We start with a table of 6 crystals of the Cu3Au type that contain cadmium. Its columns show the lattice parameter a and density, each calculated with the unnamed code at the PBEsol level.

| crystal | a (Å) | density (g/cm³) |
|---|---|---|
| Cd3Ni | 4.09 | 9.625 |
| Cd3Cu | 4.14 | 9.351 |
| Cd3Pd | 4.16 | 10.223 |
| NbCd3 | 4.23 | 9.431 |
| LiCd3 | 4.26 | 7.398 |
| Mg3Cd | 4.40 | 3.608 |

The highest density in this table is that of Cd3Pd, 10.223 g/cm³, while the lowest is that of Mg3Cd, 3.608 g/cm³. There is a tendency here: the higher the density, the smaller the lattice parameter a. It does not hold for every pair. Compare Cd3Pd with Cd3Ni. Although Cd3Pd has the higher density of the two (10.223 g/cm³ and 9.625 g/cm³), its lattice parameter a of 4.16 Å is larger than the 4.09 Å of Cd3Ni.